## Table of bulk modulus, mean nearest-neighbour distance and elastic constant C44 for crystals of space group Pa-3

For 12 crystals of space group Pa-3, we report the bulk modulus, mean nearest-neighbour distance and elastic constant C44 as obtained from calculations with r2SCAN, run in the unnamed plane-wave code. Unlike the other columns, the mean atomic mass is not calculated in these runs. It is derived from the formula alone.

```
crystal  mean atomic mass (u)  bulk modulus (GPa)  mean nearest-neighbour distance (Å)  C44 (GPa)
RuTe2                     119                 120                                2.668         73
PtSe2                     118                 123                                2.548         39
PtAs2                     115                 152                                2.447         81
PdSe2                      88                  92                                2.466         28
OsS2                       85                 210                                2.284        121
IrO2                       75                 327                                1.997        175
HfO2                       70                 256                                2.106        105
NiAs2                      70                 127                                2.390         56
RuS2                       55                 183                                2.245        105
RuO2                       44                 312                                1.981        178
FeS2                       40                 156                                2.188        121
GeO2                       35                 281                                1.918        173
```

Among the crystals listed, the highest bulk modulus belongs to IrO2 (327 GPa) and the lowest bulk modulus to PdSe2 (92 GPa). A higher bulk modulus mostly goes together with a higher elastic constant C44 in this set, with some exceptions. One departure from this trend is HfO2: its bulk modulus of 256 GPa is higher than that of FeS2 (156 GPa), yet its elastic constant C44, 105 GPa, is lower than the 121 GPa of FeS2. The 4 crystals that contain oxygen have a mean bulk modulus of 294 GPa, compared with 145 GPa for the rest.